Calculated values: band gaps of crystals that contain cadmium

The table lists the calculated band gaps of 7 crystals that contain cadmium, obtained with PBE0 in VASP. The structures had been relaxed with r2SCAN before these calculations. Mean atomic masses are taken from the formulas, not from the calculations.

| crystal | structure | mean atomic mass (u) | band gap (eV) |
|---|---|---|---|
| CdSnO3 | R-3 | 55.82 | 3.49 |
| CdSe | P4_2/mnm | 95.69 | 2.32 |
| Cd3HgPb2Te4Se2 | Cm | 135.05 | 2.15 |
| Cd3TeSeS | Imm2 | 95.98 | 2.05 |
| ZnCdHg2Se2S2 | Pmm2 | 100.13 | 1.64 |
| Zn2CdHg5Se4S4 | Amm2 | 105.64 | 1.44 |
| CdHg4Te5 | Imm2 | 155.28 | 0.57 |

In general, the band gap is smaller for crystals whose mean atomic mass is higher. One exception is Cd3HgPb2Te4Se2, whose mean atomic mass (135.05 u) is higher than that of ZnCdHg2Se2S2 (100.13 u) while its band gap (2.15 eV) is larger than that of ZnCdHg2Se2S2 (1.64 eV). Among these crystals, CdSnO3 has the largest band gap, at 3.49 eV, and CdHg4Te5 the smallest band gap, at 0.57 eV.